For 12 crystals of space group P2_1, mean nearest-neighbour distance, density and formation energy as calculated with r2SCAN using VASP.

| crystal | mean nearest-neighbour distance (Å) | density (g/cm³) | formation energy (eV/atom) |
|---|---|---|---|
| Pt2Sb2PCl | 2.51 | 9.3 | -0.44 |
| SiGeAs2O | 1.97 | 4.2 | -0.60 |
| Cu3PS4 | 2.14 | 4.1 | -0.26 |
| HfNbO4 | 2.06 | 8.3 | -3.31 |
| AlPO4 | 1.55 | 2.2 | -2.92 |
| Pd2Bi2TeSe | 2.73 | 9.6 | -0.37 |
| Ru2SiGe | 2.41 | 9.2 | -0.45 |
| CoPtSi2 | 2.34 | 10.3 | -0.35 |
| SiGeN2O | 1.69 | 3.7 | -1.28 |
| AlInAg2Se4 | 2.46 | 5.3 | -0.55 |
| RuMoGe2 | 2.47 | 9.6 | -0.15 |
| ZrHfSn2O8 | 2.07 | 7.1 | -2.83 |

- Mostly, a crystal with a larger mean nearest-neighbour distance also has a higher density.
- For Pt2Sb2PCl the mean nearest-neighbour distance is larger than for CoPtSi2 (2.51 Å, 2.34 Å), but the density is lower (9.3 g/cm³, 10.3 g/cm³).
- Despite close mean nearest-neighbour distance values of 2.46 Å and 2.47 Å, AlInAg2Se4 and RuMoGe2 differ clearly in density: 5.3 g/cm³ and 9.6 g/cm³.
- 5 crystals contain oxygen. Their mean density is 5.1 g/cm³, that of the others 8.2 g/cm³.